Computed gap between filled and empty levels and maximum atomic spin moment for point defects in crystals that contain scandium

The table below lists the gap between filled and empty levels and maximum atomic spin moment of 6 point defects in crystals that contain scandium. I calculated all values with PBE in SIESTA.

| crystal | crystal structure | defect | gap between filled and empty levels (eV) | max. spin moment of an atom (μB) |
|---|---|---|---|---|
| ScGaIn2O6 | R3 | Pb-doped, cell of 40 atoms | 0.000 | 0.20 |
| ScCl3 | – | S-doped, sheet, cell of 32 atoms | 0.889 | 0.89 |
| Sc2O3 | C2/m | Sc vacancy (site 3 of 3), cell of 44 atoms | 0.000 | 0.49 |
| ScAlN2 | P3m1 | O-doped, cell of 36 atoms | 0.000 | 0.20 |
| Sc2P3H3O9 | P6_3/m | H vacancy, cell of 33 atoms | 1.639 | 0.59 |
| ScTaPb2O6 | Amm2 | Al-doped, cell of 30 atoms | 0.926 | 0.63 |

Crystals with a larger gap between filled and empty levels mostly have a larger maximum atomic spin moment as well. One counterexample is the H vacancy in Sc2P3H3O9 compared with S-doped ScCl3. Its gap between filled and empty levels is larger (1.639 eV versus 0.889 eV), while its maximum atomic spin moment is smaller (0.59 μB versus 0.89 μB).